This table holds 9 crystals of space group R3m that contain selenium. The density, mean nearest-neighbour distance and band gap shown for each were calculated with r2SCAN in the unnamed plane-wave code.

```
crystal      density (g/cm³)  mean nearest-neighbour distance (Å)  band gap (eV)
CdPbTeSe                 7.6                                 2.99            0.4
Hg5Te3Se2                7.7                                 2.74            0.0
ZnAlAsSe                 4.5                                 2.43            2.0
Mg2Hg2SeS3               5.2                                 2.49            1.0
MnZn4Se5                 5.1                                 2.46            0.9
Sc2SeC                   3.5                                 2.25            1.0
Cu4Se3C4SN4              3.5                                 1.50            2.3
Sn4Se7S                  5.5                                 2.68            0.7
ZnAlSeN                  4.9                                 2.09            0.0
```

As a rule, where the mean nearest-neighbour distance is larger, the density is higher too. Not every pair fits. The density of CdPbTeSe is lower than that of Hg5Te3Se2 (7.6 g/cm³ against 7.7 g/cm³), although the mean nearest-neighbour distance of CdPbTeSe is larger (2.99 Å against 2.74 Å).